The density of states near the Fermi level and work function of films that contain cobalt from calculation

For 9 films that contain cobalt I computed the density of states near the Fermi level and work function with vdW-DF-cx. The calculations were carried out in SIESTA, and the table summarizes the results. All calculations start from structures that I relaxed previously with PBEsol.

\begin{tabular}{lrrrr}
\hline
crystal & crystal structure & film & DOS within 0.2 eV of the Fermi level (states/eV per atom) & work function (eV) \\
\hline
CoB(001) & Pnma & 7.8 Å & 0.72 & 5.05 \\
TiAlCo2(110) & P4/mmm & 4.1 Å & 0.84 & 4.30 \\
ZrCo2Si2(100) & I4/mmm & 3.7 Å & 0.90 & 4.44 \\
MnGaCo2(110) & Heusler & 6.0 Å & 1.02 & 4.57 \\
Fe5CoNi2(010) & Cmm2 & 7.7 Å & 1.05 & 4.70 \\
AlCo(001) & P2\_13 & 11.4 Å & 1.09 & 4.42 \\
FeCo2(001) & Cmcm & 4.1 Å & 1.17 & 4.79 \\
NbCo3(111) & Cu3Au type & 10.3 Å & 1.45 & 4.61 \\
CoRh(11-20) & WC type & 7.9 Å & 1.69 & 4.23 \\
\hline
\end{tabular}

At 1.69 states/eV per atom, the density of states near the Fermi level of CoRh(11-20) is the highest in the table. The lowest density of states near the Fermi level, 0.72 states/eV per atom, belongs to CoB(001). In this table I find no clear relation between the density of states near the Fermi level and the work function.